# Table of surface energy, maximum atomic spin moment and electron affinity for films with (001) faces

Listed are 6 films with (001) faces with their surface energy, maximum atomic spin moment and electron affinity, as calculated with PBEsol in VASP 6.6.1.

| crystal | crystal structure | film | surface energy (J/m²) | max. spin moment of an atom (μB) | electron affinity (eV) |
|---|---|---|---|---|---|
| NaMoF6(001) | Fm-3m | 4.2 Å | 0.08 | 0.82 | 5.09 |
| BaFe2Se3(001) | Pnma | 4.5 Å | 0.60 | 3.17 | 4.57 |
| HoN(001) | rock salt | 4.8 Å | 1.08 | 3.81 | 2.39 |
| MnWO4(001) | P2/c | 10.0 Å | 1.11 | 4.36 | 4.45 |
| MnF2(001) | rutile | 6.6 Å | 0.55 | 4.58 | 3.02 |
| GdScO3(001) | Pnma | 10.9 Å | 1.39 | 6.78 | 2.72 |

A larger electron affinity tends to go with a smaller maximum atomic spin moment. Although the electron affinity of MnF2(001) is larger than that of HoN(001) (3.02 eV against 2.39 eV), its maximum atomic spin moment is larger (4.58 μB against 3.81 μB). The largest electron affinity, 5.09 eV, belongs to NaMoF6(001), the smallest, 2.39 eV, to HoN(001).